Gap between filled and empty levels and maximum atomic spin moment of 12 point defects in crystals that contain aluminium, from mBJ calculations in VASP. Crystal structures relaxed with PBE before these calculations.

| crystal | crystal structure | defect | gap between filled and empty levels (eV) | max. spin moment of an atom (μB) |
|---|---|---|---|---|
| AlGaIn2N4 | I-4 | Cd-doped, cell of 32 atoms | 0.000 | 0.199 |
| AlN | rock salt | Pb-doped, cell of 54 atoms | 0.260 | 0.317 |
| AlGaSbAs | Pmm2 | 25% Ti, −3% biaxial strain in the (001) plane | 0.127 | 0.752 |
| Al4GaAsP4 | Cm | Al vacancy (site 1 of 4), cell of 29 atoms | 0.267 | 0.332 |
| Al2GaN3 | Cm | Ga vacancy (site 2 of 2), cell of 35 atoms | 0.690 | 0.516 |
| Al2S3 | P6_1 | As-doped, cell of 30 atoms | 1.556 | 0.366 |
| Mg3Al2N4 | C2/c | 8.33% Na | 0.000 | 0.124 |
| AlGa5N6 | P31m | 5.56% C | 0.000 | 0.314 |
| AlTlF4 | I4/mcm | Ge-doped, cell of 24 atoms | 1.486 | 0.494 |
| GaAlN2 | P3m1 | Pb-doped, cell of 36 atoms | 0.412 | 0.231 |
| Al2O3 | R-3c | W-doped, cell of 40 atoms | 3.201 | 2.724 |
| Al3GaO6 | R3 | Hg-doped, cell of 40 atoms | 0.000 | 0.156 |

7 crystals contain gallium. Their mean gap between filled and empty levels is 0.214 eV, that of the others 1.301 eV. Mostly, a crystal with a larger gap between filled and empty levels also has a larger maximum atomic spin moment. As-doped Al2S3 and AlGaSbAs with 25% Ti go against this. As-doped Al2S3 has the larger gap between filled and empty levels (1.556 eV against 0.127 eV) but a smaller maximum atomic spin moment (0.366 μB against 0.752 μB). Likewise, Pb-doped GaAlN2 has a larger gap between filled and empty levels than Pb-doped AlN (0.412 eV against 0.260 eV) but a smaller maximum atomic spin moment (0.231 μB against 0.317 μB).